Change in volume per atom, distance to the site's neighbours and maximum gap near the Fermi level of point defects in crystals that contain silicon

The table lists the change in volume per atom, distance to the site's neighbours and maximum gap near the Fermi level of 17 point defects in crystals that contain silicon. All values were calculated with PBEsol in VASP.

```json
[
  {"crystal": "SnSiO4", "crystal structure": "P2_1", "defect": "Bi-doped, cell of 24 atoms", "change in volume (%)": 3.3, "mean distance to neighbours (Å)": 2.2033, "max. gap near the Fermi level (eV)": 1.8},
  {"crystal": "ZnSiN2", "crystal structure": "R3m", "defect": "In-doped, cell of 28 atoms", "change in volume (%)": 3.0, "mean distance to neighbours (Å)": 2.0455, "max. gap near the Fermi level (eV)": 0.7},
  {"crystal": "Y2Si2O7", "crystal structure": "C2/m", "defect": "25% Al", "change in volume (%)": 2.3, "mean distance to neighbours (Å)": 1.7549, "max. gap near the Fermi level (eV)": 4.7},
  {"crystal": "Si5Ge", "crystal structure": "I-4m2", "defect": "Mg-doped, cell of 30 atoms", "change in volume (%)": 1.9, "mean distance to neighbours (Å)": 2.5691, "max. gap near the Fermi level (eV)": 0.3},
  {"crystal": "In2Si2O7", "crystal structure": "C2/m", "defect": "14.3% N", "change in volume (%)": 1.8, "mean distance to neighbours (Å)": 1.6774, "max. gap near the Fermi level (eV)": 1.3},
  {"crystal": "TiSiGe2N4O2", "crystal structure": "P1", "defect": "12.5% C", "change in volume (%)": 1.5, "mean distance to neighbours (Å)": 1.9109, "max. gap near the Fermi level (eV)": 1.5},
  {"crystal": "SiO2", "crystal structure": "P4_2/mnm", "defect": "B-doped, cell of 24 atoms", "change in volume (%)": 1.1, "mean distance to neighbours (Å)": 1.9193, "max. gap near the Fermi level (eV)": 5.0},
  {"crystal": "MgSiO3", "crystal structure": "C2/c", "defect": "4.17% N", "change in volume (%)": 0.7, "mean distance to neighbours (Å)": 1.6894, "max. gap near the Fermi level (eV)": 2.8},
  {"crystal": "VCoSi", "crystal structure": "I-4m2", "defect": "25% Ni, −1% biaxial strain in the (001) plane", "change in volume (%)": 0.4, "mean distance to neighbours (Å)": 2.3294, "max. gap near the Fermi level (eV)": 0.6},
  {"crystal": "Si", "crystal structure": "diamond", "defect": "Ga-doped, cell of 54 atoms", "change in volume (%)": 0.2, "mean distance to neighbours (Å)": 2.3747, "max. gap near the Fermi level (eV)": 0.4},
  {"crystal": "Hg6Si2O7", "crystal structure": "C2/m", "defect": "Ga-doped, cell of 30 atoms", "change in volume (%)": -0.1, "mean distance to neighbours (Å)": 1.8327, "max. gap near the Fermi level (eV)": 1.2},
  {"crystal": "SiGe3O8", "crystal structure": "Immm", "defect": "11.1% B", "change in volume (%)": -0.4, "mean distance to neighbours (Å)": 1.9664, "max. gap near the Fermi level (eV)": 2.4},
  {"crystal": "Si4SnC5", "crystal structure": "I-4m2", "defect": "N-doped, cell of 50 atoms", "change in volume (%)": -0.5, "mean distance to neighbours (Å)": 1.9323, "max. gap near the Fermi level (eV)": 1.0},
  {"crystal": "Cu2HgSiS4", "crystal structure": "Pmn2_1", "defect": "Ga-doped, cell of 32 atoms", "change in volume (%)": -0.5, "mean distance to neighbours (Å)": 2.4461, "max. gap near the Fermi level (eV)": 0.4},
  {"crystal": "TiSiC2", "crystal structure": "P6_3mc", "defect": "N-doped, cell of 32 atoms", "change in volume (%)": -0.5, "mean distance to neighbours (Å)": 1.9244, "max. gap near the Fermi level (eV)": 0.9},
  {"crystal": "Si3N4", "crystal structure": "P31c", "defect": "B-doped, cell of 28 atoms", "change in volume (%)": -2.7, "mean distance to neighbours (Å)": 1.5994, "max. gap near the Fermi level (eV)": 4.5},
  {"crystal": "Si5Sn", "crystal structure": "Imm2", "defect": "C-doped, cell of 30 atoms", "change in volume (%)": -6.1, "mean distance to neighbours (Å)": 1.9964, "max. gap near the Fermi level (eV)": 0.3}
]
```

In most cases, a larger maximum gap near the Fermi level goes with a smaller distance to the site's neighbours. Compare Bi-doped SnSiO4 with N-doped TiSiC2. The maximum gap near the Fermi level of Bi-doped SnSiO4 is larger, at 1.8 eV against 0.9 eV. But its distance to the site's neighbours is larger, at 2.2033 Å against 1.9244 Å. For the 8 crystals that contain oxygen, the distance to the site's neighbours averages 1.8693 Å. The remaining crystals average 2.1353 Å.